### Table of densities for crystals of space group Cm that contain selenium

Calculations with PBEsol in CP2K give the densities of 16 crystals of space group Cm that contain selenium. The table collects the results. Unlike the other columns, the mean atomic mass requires no calculation. The formula determines it.

| crystal | mean atomic mass (u) | density (g/cm³) |
|---|---|---|
| Li2GeSe3 | 53.90 | 3.77 |
| Cd2Cu2SeS3 | 65.88 | 5.05 |
| Zn2Cd2SeS3 | 66.34 | 4.77 |
| Cu2GeSe3 | 72.77 | 5.50 |
| TiSn3TeSe3S4 | 74.73 | 4.91 |
| Pt2Sn2SeS7 | 77.58 | 5.66 |
| LaScTa2Se8 | 98.13 | 6.06 |
| Ge3Sn2Te3Se2 | 99.61 | 5.96 |
| Cd2Hg2SeS3 | 100.14 | 6.28 |
| Ge3Sn2Te4Se | 104.47 | 6.09 |
| Sb4Te3Se2S | 105.98 | 6.17 |
| Cd3HgSe4 | 106.71 | 6.12 |
| Sb4Te3Se3 | 110.68 | 6.28 |
| Pt2Pb3SeS4 | 121.90 | 8.97 |
| Hg2SeS | 128.05 | 7.69 |
| Bi3SbTe5Se | 146.57 | 7.38 |

Among these crystals, the density of Pt2Pb3SeS4 is highest, namely 8.97 g/cm³. That of Li2GeSe3 is lowest, namely 3.77 g/cm³. Crystals with a higher density tend to have a higher mean atomic mass as well. The rule is not strict. Cd2Hg2SeS3 is an exception. Its density is higher than that of Cd3HgSe4 (6.28 g/cm³ against 6.12 g/cm³). Yet its mean atomic mass, 100.14 u, is lower than that of Cd3HgSe4, 106.71 u. Another exception appears when Pt2Pb3SeS4 is compared with Bi3SbTe5Se. Pt2Pb3SeS4 has a higher density (8.97 g/cm³ against 7.38 g/cm³). Its mean atomic mass is still lower (121.90 u against 146.57 u). The atoms of Bi3SbTe5Se are heavier than those of Pt2Pb3SeS4. Even so, Bi3SbTe5Se is less dense. Each atom takes up more room, with 32.97 Å³ against 22.56 Å³. This fully accounts for the difference.